Included here are 6 films with (110) faces, each with its surface energy and mean nearest-neighbour distance. The calculations were carried out in GPAW at the PBEsol level.

\begin{tabular}{lrrrr}
\hline
crystal & crystal structure & film & surface energy (J/m²) & mean nearest-neighbour distance (Å) \\
\hline
HfC(110) & zinc blende & 8.8 Å & 2.14 & 2.117 \\
MnZn(110) & CsCl type & 8.3 Å & 1.90 & 2.559 \\
ScCoTe(110) & half-Heusler & 6.3 Å & 1.39 & 2.489 \\
Ti2HgSn(110) & Pmmm & 9.7 Å & 1.24 & 2.865 \\
Mg2Si(110) & antifluorite & 6.7 Å & 0.95 & 2.701 \\
LiZn(110) & CsCl type & 8.6 Å & 0.65 & 2.612 \\
\hline
\end{tabular}

There is a broad tendency for a higher surface energy to go with a smaller mean nearest-neighbour distance. The trend does not hold for Ti2HgSn(110) and LiZn(110). Although Ti2HgSn(110) has the higher surface energy of the two (1.24 J/m² versus 0.65 J/m²), its mean nearest-neighbour distance of 2.865 Å is larger than that of LiZn(110) (2.612 Å). The values of mean nearest-neighbour distance span from 2.117 Å (HfC(110)) up to 2.865 Å (Ti2HgSn(110)).